Below are calculated values for 9 point defects in crystals that contain nitrogen. The table gives the density of states near the Fermi level and defect formation energy, computed with PBEsol in Quantum ESPRESSO 7.5.

```
crystal	crystal structure	defect	DOS within 0.4 eV of the Fermi level (states/eV per atom)	defect formation energy (eV)
ZrTaNb2N4	P-6m2	Zr-on-Nb antisite, cell of 32 atoms	0.3	-1.083
YIn3N4	Pm-3m	N vacancy (next to 4 In and 2 Y), cell of 31 atoms	0.1	1.274
WN	WC type	O interstitial, cell of 37 atoms	0.4	3.535
Zr2N	P4_2/mnm	O interstitial, cell of 25 atoms	0.5	-4.607
Zr2HfNb3N6	Amm2	Hf-on-Nb antisite (site 1 of 3), cell of 24 atoms	0.3	-1.162
TiNb4CN4	C2/m	Nb vacancy (next to 2 C and 4 N), cell of 29 atoms	0.4	2.013
Nb2VCN2	I4/mmm	C vacancy, cell of 29 atoms	0.5	0.144
Al4Ga2As3N3	P3m1	Ga vacancy (4-fold site), cell of 35 atoms	0.1	-0.134
WMo3N4	P-6m2	Mo vacancy (site 2 of 2), cell of 31 atoms	0.4	0.120
```

The defect formation energy ranges from -4.607 eV for the O interstitial in Zr2N to 3.535 eV for the O interstitial in WN. The data give no clear trend between the density of states near the Fermi level and the defect formation energy. The mean defect formation energy is -2.284 eV for the 3 crystals that contain zirconium, and 1.159 eV for the others. The defect energies are for neutral defects. Atoms are exchanged with the pure elements.